This table holds calculated values of the mean nearest-neighbour distance and shear modulus for 11 crystals of space group P4/mmm. All calculations used r2SCAN and were run in the unnamed plane-wave code.

<table>
<tr><th>crystal</th><th>mean nearest-neighbour distance (Å)</th><th>shear modulus (GPa)</th></tr>
<tr><td>SrCaTe2</td><td>3.277</td><td>24.1</td></tr>
<tr><td>GeSnPb2Se4</td><td>3.013</td><td>32.6</td></tr>
<tr><td>TiAl2Ag</td><td>2.809</td><td>66.5</td></tr>
<tr><td>Ta2CuW</td><td>2.743</td><td>64.1</td></tr>
<tr><td>MgHgS2</td><td>2.692</td><td>30.4</td></tr>
<tr><td>TaAlPt2</td><td>2.685</td><td>62.2</td></tr>
<tr><td>SrCaF4</td><td>2.406</td><td>38.5</td></tr>
<tr><td>Ba2HfPbO6</td><td>2.271</td><td>87.6</td></tr>
<tr><td>BaCaHf2O6</td><td>2.233</td><td>96.6</td></tr>
<tr><td>TiTaC2</td><td>2.195</td><td>231.3</td></tr>
<tr><td>Ba2TiRuO6</td><td>2.145</td><td>108.9</td></tr>
</table>

As a rule, the mean nearest-neighbour distance tends to be smaller where the shear modulus is higher. Against the tendency, the mean nearest-neighbour distance of TiAl2Ag is larger than that of SrCaF4 (2.809 Å against 2.406 Å), even though TiAl2Ag has the higher shear modulus (66.5 GPa against 38.5 GPa). Of all entries, TiTaC2 has the highest shear modulus (231.3 GPa), while SrCaTe2 has the lowest (24.1 GPa).